# Densities of states near the Fermi level across a set of crystals that contain palladium

Using VASP at the PBEsol+SOC level, we computed the densities of states near the Fermi level of 18 crystals that contain palladium. The table collects these results. Keep in mind that the geometries come from an r2SCAN relaxation carried out beforehand. No calculation is behind the mean atomic mass. The formula of each crystal determines it.

```
crystal        structure  DOS within 0.2 eV of the Fermi level (states/eV per atom)  mean atomic mass (u)
MnPdO2              R-3m                                                       0.60                    48
NiPdO2              R-3m                                                       0.64                    49
CoPdO2              R-3m                                                       0.21                    49
CuPdO2              R-3m                                                       0.80                    50
V3Pd               Pm-3n                                                       1.63                    65
MnCo5Pd2          I4/mmm                                                       1.07                    70
Ti3Pd2            I4/mmm                                                       1.19                    71
V3Pd2             I4/mmm                                                       0.94                    73
NiPdPt2Si4            Pm                                                       0.29                    83
PdPtSi2           Pmc2_1                                                       0.25                    89
TiPd7              Fm-3m                                                       1.12                    99
Pd4Mo               I4/m                                                       0.84                   104
Pd3Ru         Cu3Au type                                                       1.57                   105
PdPtSi      half-Heusler                                                       0.47                   110
ZrPdTe4            P-3m1                                                       0.41                   118
HfPdTe4            P-3m1                                                       0.45                   133
Ta3Pd2            I4/mmm                                                       0.70                   151
InAu2Pd           P4/mmm                                                       0.46                   154
```

In this table the mean atomic mass and the density of states near the Fermi level show no clear relation to each other. With a mean atomic mass of 104 u and 105 u, Pd4Mo and Pd3Ru are almost alike in this respect. Their density of states near the Fermi level is not: 0.84 states/eV per atom against 1.57 states/eV per atom.